Below are 8 films that contain chromium. Their maximum atomic spin moment and work function come from LDA calculations carried out in CP2K. Before these calculations, the crystal structures had been relaxed with PBE.

```
crystal,crystal structure,film,max. spin moment of an atom (μB),work function (eV)
CrS2(110),I-42d,5.4 Å,2.871,5.72
CrSb(11-20),NiAs type,4.0 Å,3.605,5.32
MnCr2Te6(001),–,"8 Å, Cr at the surface",3.526,5.12
CrAgS2(11-20),R3m,7.1 Å,3.250,5.07
CrAs(010),Pnma,7.2 Å,3.320,4.77
CrNiTe2(11-20),–,"8 Å, Te at the surface",3.527,4.74
CrGeTe2(10-10),P-3m1,14.4 Å,4.111,4.55
MnCrTe2(11-20),P-3m1,8.4 Å,4.389,4.43
```

The work function ranges from 4.43 eV for MnCrTe2(11-20) to 5.72 eV for CrS2(110). The maximum atomic spin moment and the work function tend to move in opposite directions: a larger maximum atomic spin moment usually means a smaller work function. The tendency does not hold for CrSb(11-20) and CrAs(010). Although CrSb(11-20) has the larger maximum atomic spin moment, 3.605 μB compared with 3.320 μB, its work function of 5.32 eV is larger than the 4.77 eV of CrAs(010). A mean work function of 4.71 eV holds for the 4 crystals that contain tellurium, against 5.22 eV for the rest.